Below are the formation energies of 14 crystals that contain tungsten, as calculated using PBE+D3(BJ) in VASP. The mean atomic mass is not a calculated result: it follows directly from the chemical formula.

```json
[
  {"crystal": "NbVW2S8 (P3m1)", "formation energy (eV/atom)": -1.0003, "mean atomic mass (u)": 64.00},
  {"crystal": "NbW3Te8 (Pm)", "formation energy (eV/atom)": -0.1736, "mean atomic mass (u)": 138.77},
  {"crystal": "Nb2W2Te3S5 (Cm)", "formation energy (eV/atom)": -0.7440, "mean atomic mass (u)": 91.38},
  {"crystal": "WSbBr (P-6m2)", "formation energy (eV/atom)": 0.2939, "mean atomic mass (u)": 128.50},
  {"crystal": "Ta2W3Se5S5 (Cm)", "formation energy (eV/atom)": -0.8453, "mean atomic mass (u)": 97.91},
  {"crystal": "WTeS (P1)", "formation energy (eV/atom)": -0.4731, "mean atomic mass (u)": 114.50},
  {"crystal": "TiWSe3S (P3m1)", "formation energy (eV/atom)": -0.8371, "mean atomic mass (u)": 83.45},
  {"crystal": "ZrW2MoTe8 (Pm)", "formation energy (eV/atom)": -0.2536, "mean atomic mass (u)": 131.30},
  {"crystal": "LiW3S6 (P-3m1)", "formation energy (eV/atom)": -0.7338, "mean atomic mass (u)": 75.08},
  {"crystal": "VWS4 (C2/m)", "formation energy (eV/atom)": -0.9573, "mean atomic mass (u)": 60.50},
  {"crystal": "W2SeS3 (Pmc2_1)", "formation energy (eV/atom)": -0.8468, "mean atomic mass (u)": 90.47},
  {"crystal": "WMo2Se4S2 (Cm)", "formation energy (eV/atom)": -0.7535, "mean atomic mass (u)": 83.97},
  {"crystal": "HfWS4 (P-3m1)", "formation energy (eV/atom)": -1.1343, "mean atomic mass (u)": 81.76},
  {"crystal": "NbW3Se6S2 (Cm)", "formation energy (eV/atom)": -0.7128, "mean atomic mass (u)": 98.53}
]
```

The data suggest that the mean atomic mass is generally higher for crystals with a higher formation energy. Compare LiW3S6 with Ta2W3Se5S5: formation energy -0.7338 eV/atom against -0.8453 eV/atom, mean atomic mass 75.08 u against 97.91 u. Here the higher formation energy comes with a lower mean atomic mass, contrary to the tendency.

TiWSe3S and W2SeS3 are a further exception: TiWSe3S has the higher formation energy (-0.8371 eV/atom against -0.8468 eV/atom), yet its mean atomic mass, at 83.45 u, is lower than that of W2SeS3 at 90.47 u. Splitting the table, the 11 crystals that contain sulfur give a mean formation energy of -0.8217 eV/atom and the others -0.0444 eV/atom. WSbBr shows the highest formation energy in the table, at 0.2939 eV/atom, whilst HfWS4 shows the lowest, at -1.1343 eV/atom.

Whether each of these crystals can actually be prepared is not shown by such calculations, and some of them are purely hypothetical.